Results on maximum atomic spin moment and formation energy for crystals that contain gold

Calculations with GPAW 26.7.0 at the PBE level have now been completed for 13 crystals that contain gold, and the table gives their maximum atomic spin moment and formation energy. The mean atomic mass is not a calculated result but follows from the formula.

\begin{tabular}{lrrrr}
\hline
crystal & structure & mean atomic mass (u) & max. spin moment of an atom (μB) & formation energy (eV/atom) \\
\hline
Mn6AlAuC2 & P4/mmm & 57.76 & 3.1 & -0.10 \\
Mn2CuAuSb2 & Cm & 102.32 & 4.0 & 0.09 \\
NiAu & P4/mmm & 127.83 & 0.4 & 0.12 \\
Fe4Co2AgAu & Pmmm & 80.76 & 2.7 & 0.16 \\
Ni7Au & P4/mmm & 75.98 & 0.8 & 0.07 \\
BaTiAl4Au4 & P4mm & 108.10 & 0.7 & -0.41 \\
Mn2InAu & P4/mmm & 105.42 & 3.6 & 0.09 \\
Mn2AuGe & P4/mmm & 94.87 & 3.5 & 0.08 \\
MnAuAs & P4/nmm & 108.94 & 3.5 & 0.09 \\
Mn2NiAuBi2 & R3m & 130.58 & 4.0 & 0.11 \\
Mn6InAuC2 & P4/mmm & 66.54 & 2.8 & 0.00 \\
Fe2CoAu & Pmmm & 91.90 & 2.7 & 0.10 \\
VAuTe2 & P-3m1 & 125.78 & 2.1 & -0.10 \\
\hline
\end{tabular}

Of the crystals listed, 7 contain manganese. Their mean maximum atomic spin moment is 3.5 μB, while the remaining ones average 1.6 μB. Here, formation energy seems unrelated to maximum atomic spin moment.